## Ionisation energy and band gap for films with (110) faces

Here is what I got for 8 films with (110) faces. The table lists their ionisation energy and band gap, all calculated with PBE in VASP 6.6.1.

| crystal | crystal structure | film | ionisation energy (eV) | band gap (eV) |
|---|---|---|---|---|
| CsNaAu2(110) | P4/mmm | 5.6 Å | 3.15 | 0.38 |
| SnTe(110) | rock salt | 9.1 Å | 4.52 | 0.58 |
| TaAgS3(110) | Cmcm | 6.6 Å | 5.39 | 0.42 |
| Na2S(110) | antifluorite | 11.6 Å | 4.52 | 2.14 |
| Ga2Ag2S3O(110) | – | 8 Å, O at the surface | 5.59 | 1.09 |
| CdS(110) | zinc blende | 16.5 Å | 6.00 | 1.37 |
| AlP(110) | zinc blende | 13.5 Å | 5.71 | 1.09 |
| CsKSnCl6(110) | F-43m | 11.2 Å | 7.24 | 2.65 |

- I get the largest band gap for CsKSnCl6(110), 2.65 eV, and the smallest band gap for CsNaAu2(110), 0.38 eV.
- The ionisation energy and the band gap follow each other fairly well: a higher ionisation energy mostly means a larger band gap, with some exceptions.
- One case that doesn't fit is Ga2Ag2S3O(110) compared with Na2S(110). The ionisation energy of Ga2Ag2S3O(110) is 5.59 eV and that of Na2S(110) is 4.52 eV, but the band gap of Ga2Ag2S3O(110) (1.09 eV) is smaller than the 2.14 eV of Na2S(110).